Calculated minimum optical phonon frequency, mean nearest-neighbour distance and maximum zone-centre phonon frequency without LO shift of crystals of two elements

This section collects minimum optical phonon frequency, mean nearest-neighbour distance and maximum zone-centre phonon frequency without LO shift for 9 crystals of two elements. The values are results of revPBE+D3 calculations carried out with SIESTA 5.4.2.

| crystal | structure | min. optical phonon at Γ (cm⁻¹) | mean nearest-neighbour distance (Å) | max. phonon at Γ, no LO shift (cm⁻¹) |
|---|---|---|---|---|
| BN | wurtzite | 486 | 1.56 | 1125.9 |
| ZnO | wurtzite | 99 | 2.00 | 519.5 |
| LaCl3 | P6_3/m | 83 | 2.95 | 260.7 |
| LaI3 | P6_3/m | 55 | 3.34 | 121.7 |
| ZnS | wurtzite | 54 | 2.34 | 349.2 |
| ZnSe | wurtzite | 46 | 2.47 | 226.0 |
| HgTe | wurtzite | 20 | 2.83 | 147.6 |
| HgS | wurtzite | 15 | 2.54 | 291.4 |
| Cu2O | Pn-3m | -38 | 1.86 | 618.6 |

The mean nearest-neighbour distance ranges from 1.56 Å for BN to 3.34 Å for LaI3. The maximum zone-centre phonon frequency without LO shift and the mean nearest-neighbour distance tend to move in opposite directions: a higher maximum zone-centre phonon frequency without LO shift usually comes with a smaller mean nearest-neighbour distance. Not every pair follows the rule. For LaCl3 the maximum zone-centre phonon frequency without LO shift is 260.7 cm⁻¹ and for ZnSe it is 226.0 cm⁻¹, yet the mean nearest-neighbour distance of LaCl3 (2.95 Å) is larger than that of ZnSe (2.47 Å). For ZnO 2.00 Å, ZnS 2.34 Å, ZnSe 2.47 Å, where a single element is exchanged for heavier members of its group, each step raises the mean nearest-neighbour distance.

Negative entries in the phonon table are how imaginary frequencies are listed. Any such entry means that the structure, as given, is not stable.